## Computed mean nearest-neighbour distance, band gap and energy above the bulk: sheets that contain chlorine

The table lists mean nearest-neighbour distance, band gap and energy above the bulk for 10 sheets that contain chlorine, calculated with PBE+D3(BJ) in the unnamed plane-wave code.

```
crystal,form,mean nearest-neighbour distance (Å),band gap (eV),energy above the bulk (J/m²)
VClO,single layer,2.081,0.0,0.264
Ti2Br3Cl3,single layer,2.478,0.0,0.244
CuCl2,single layer,2.284,0.2,0.212
Ti2BrN2Cl,single layer,2.175,0.6,0.284
Ti4BrN4Cl3,single layer,2.161,0.6,0.273
NiCl2,2 layers,2.387,1.1,0.242
LiBiBr2Cl2,5 layers,2.676,2.6,0.244
CdCl2,4 layers,2.653,3.6,0.199
MgCdCl4,5 layers,2.542,4.0,0.201
AlCl3,2 layers,2.332,5.3,0.190
```

Values of energy above the bulk run from 0.190 J/m² (AlCl3) up to 0.284 J/m² (Ti2BrN2Cl). Broadly, a crystal with a larger band gap has a lower energy above the bulk. Compared with Ti2Br3Cl3, Ti2BrN2Cl has a larger band gap (0.6 eV, 0.0 eV) and still a higher energy above the bulk (0.284 J/m², 0.244 J/m²).